**Calculated lattice parameter a and formation energy for crystals of space group Pm-3**

This file holds lattice parameter a and formation energy for 8 crystals of space group Pm-3. The values come from PBE calculations run in VASP 6.6.1. The mean atomic mass is given by the formula of each crystal. It is not a result of the calculations.

```
crystal     a (Å)  formation energy (eV/atom)  mean atomic mass (u)
W7Mo       5.0778                        0.10                 172.9
CaPt6PbO8  5.9070                       -0.79                  96.6
CaMgPt6O8  5.8204                       -0.95                  85.2
Cr6GaPb    4.7569                        0.32                  73.6
Ta6AlPt    5.1962                       -0.28                 163.5
Ta6SnPb    5.3485                        0.13                 176.5
Lu6InAu    5.9208                       -0.20                 170.2
TiW7       5.0796                        0.09                 166.8
```

As a rule of thumb, a higher formation energy comes with a smaller lattice parameter a in this table. Some crystals do not follow it. The trend does not hold for Ta6SnPb and TiW7. Formation energy: 0.13 eV/atom for Ta6SnPb, 0.09 eV/atom for TiW7. Lattice parameter a: 5.3485 Å for Ta6SnPb, 5.0796 Å for TiW7. So Ta6SnPb has the higher formation energy, but its lattice parameter a is larger.

This also happens for Lu6InAu and CaMgPt6O8. Lu6InAu has a higher formation energy than CaMgPt6O8 (-0.20 eV/atom vs. -0.95 eV/atom). Its lattice parameter a is still larger than that of CaMgPt6O8 (5.9208 Å vs. 5.8204 Å). The 3 crystals that contain platinum have a mean lattice parameter a of 5.6412 Å. The others have a mean of 5.2367 Å.